Calculations with PBEsol in GPAW supplied the surface energy and work function shown below for 13 films with (001) faces.

<table>
<tr><th>crystal</th><th>crystal structure</th><th>film</th><th>surface energy (J/m²)</th><th>work function (eV)</th></tr>
<tr><td>ZrN(001)</td><td>rock salt</td><td>15.9 Å</td><td>1.631</td><td>2.368</td></tr>
<tr><td>ScS(001)</td><td>rock salt</td><td>10.3 Å</td><td>0.652</td><td>2.882</td></tr>
<tr><td>Li9Al4(001)</td><td>P-1</td><td>15.4 Å</td><td>0.757</td><td>2.904</td></tr>
<tr><td>In(001)</td><td>bcc</td><td>11.2 Å</td><td>0.558</td><td>3.893</td></tr>
<tr><td>Fe(001)</td><td>bcc</td><td>8.4 Å</td><td>3.054</td><td>4.043</td></tr>
<tr><td>Ta2NbSi2Ge4(001)</td><td>C222</td><td>6.7 Å</td><td>2.086</td><td>4.284</td></tr>
<tr><td>Al4Co3(001)</td><td>C2/m</td><td>13.5 Å</td><td>1.878</td><td>4.339</td></tr>
<tr><td>Al2Ru(001)</td><td>Fddd</td><td>11.0 Å</td><td>2.115</td><td>4.608</td></tr>
<tr><td>TiSiGe(001)</td><td>P2/c</td><td>9.0 Å</td><td>1.895</td><td>4.744</td></tr>
<tr><td>NiAs2(001)</td><td>C2/c</td><td>10.5 Å</td><td>1.215</td><td>4.915</td></tr>
<tr><td>PdSeS(001)</td><td>P2_1/c</td><td>11.4 Å</td><td>0.704</td><td>5.059</td></tr>
<tr><td>NbS2(001)</td><td>I4_1/amd</td><td>9.5 Å</td><td>0.606</td><td>5.098</td></tr>
<tr><td>Pt2Mo(001)</td><td>Immm</td><td>4.1 Å</td><td>2.831</td><td>5.696</td></tr>
</table>

Of the crystals listed, Fe(001) has the highest surface energy, at 3.054 J/m², and In(001) the lowest, at 0.558 J/m². Sorting the crystals by work function leaves the surface energy without any clear pattern.